The band gaps of 7 crystals that contain caesium were calculated with PBE, using ABINIT, and are collected in the table. Structural relaxation preceded the calculations and was carried out with PBEsol. The mean atomic mass requires no calculation, since it is fixed by the chemical formula.

| crystal | band gap (eV) | mean atomic mass (u) |
|---|---|---|
| Cs2InAgCl6 (Fm-3m) | 0.91 | 70 |
| Cs2GeSnI6 (P4/m) | 0.21 | 122 |
| Cs2SnCl6 (Fm-3m) | 2.66 | 66 |
| CsVO2 (P4/mmm) | 0.00 | 54 |
| CsInCl4 (P4_2/nmc) | 3.83 | 65 |
| Cs3Sb (Fm-3m) | 0.95 | 130 |
| Cs8BrN2Cl (F-43m) | 0.00 | 101 |

The 4 crystals that contain chlorine have a mean band gap of 1.85 eV, the others one of 0.39 eV. In this set, mean atomic mass and band gap do not appear to be related in any clear way.